## Minimum direct gap, effective electron mass and effective hole mass across crystals of four elements, as calculated

The table below lists the minimum direct gap, effective electron mass and effective hole mass of 9 crystals of four elements, all calculated with PBEsol in SIESTA 5.4.2. All geometries had first been relaxed with r2SCAN, a different method from the one used here.

```
crystal      structure  minimum direct gap (eV)  electron mass (mₑ)  hole mass (mₑ)
SiGePbO6            P2                      1.7               0.747           2.918
Zr2SiSnO8         Pmmm                      1.4               0.490           2.218
ZrHf2SiO8         Cmm2                      2.5               0.765           2.095
SiGe2SnO8         Pmmm                      1.4               0.240           1.437
LuYAl2O6        P2_1/c                      2.8               0.390           1.198
Ti4NiPt3Ge4        R3m                      1.2               2.091           0.812
Li4Nb4SO7           Cm                      1.5               2.110           0.696
TaAlPb2O6        Fm-3m                      2.6               0.260           0.432
MgPbSeS          P-6m2                      1.0               0.659           0.290
```

In this table, minimum direct gap and effective hole mass show no clear relation. Those that contain silicon, 4 in all, reach a mean effective hole mass of 2.167 mₑ, while the remaining crystals average 0.686 mₑ.